Table of band gaps for crystals that contain boron

This table covers 11 crystals that contain boron. Its columns hold the band gaps, which we obtain from GLLB-SC calculations in GPAW. rev-vdW-DF2 supplies the relaxed structures on which these calculations rest. The formula gives the mean atomic mass directly, independent of the calculations.

```
crystal	structure	mean atomic mass (u)	band gap (eV)
BN	Fmm2	12	6.0
AlB3N4	Pm	14	5.1
ScB7N8	Amm2	15	3.9
AlBN2	Pmmn	16	5.8
AlBN2	P-3m1	16	4.7
ScB2N3	Amm2	18	1.5
InB7N8	Amm2	19	2.4
BP	R3m	21	1.4
B6SbN5	R32	21	1.9
InB2N3	Fmm2	30	3.9
Ga2B2AsN3	Pmm2	35	2.3
```

On the whole, the crystals with the higher mean atomic mass have the smaller band gap. The tendency fails for InB2N3 against ScB2N3: the mean atomic mass of InB2N3 is higher (30 u versus 18 u), and still its band gap is larger (3.9 eV versus 1.5 eV).

The mean band gap comes to 5.2 eV for the 3 crystals that contain aluminium, against 2.9 eV for the rest. The band gap is largest for BN and smallest for BP: 6.0 eV against 1.4 eV.